# Data brief: mean nearest-neighbour distance, lattice parameter c and refractive index of crystals of space group Cm that contain nitrogen

This brief covers 12 crystals of space group Cm that contain nitrogen. Their mean nearest-neighbour distance, lattice parameter c and refractive index were calculated with PBE, run in the unnamed plane-wave code.

| crystal | mean nearest-neighbour distance (Å) | c (Å) | long-wavelength refractive index |
|---|---|---|---|
| ScGa2N3 | 1.9880 | 7.8332 | 2.533 |
| YAlGaN3 | 1.9807 | 5.2280 | 2.422 |
| AlGa2N3 | 1.9313 | 7.5663 | 2.332 |
| Sc2AlGaB2N6 | 1.7583 | 7.2149 | 2.525 |
| YGa3N4 | 2.0013 | 5.8476 | 2.607 |
| AlGa4InN6 | 1.9540 | 5.2961 | 2.467 |
| ScAlGa2N4 | 2.0802 | 5.2439 | 2.874 |
| Ga3AlN4 | 1.9361 | 5.5320 | 2.359 |
| ScAl2GaB2N6 | 1.7346 | 7.1336 | 2.385 |
| ScAl3In2N6 | 1.9799 | 7.9368 | 2.446 |
| Sc2AlGaN4 | 2.1209 | 5.3527 | 2.948 |
| YAlGa4N6 | 1.9573 | 5.2665 | 2.446 |

The mean nearest-neighbour distance and the refractive index broadly move together: crystals with a larger mean nearest-neighbour distance generally have a higher refractive index. YAlGaN3 and Sc2AlGaB2N6 run against this: YAlGaN3 has the larger mean nearest-neighbour distance (1.9807 Å against 1.7583 Å), yet its refractive index is lower, 2.422 against 2.525.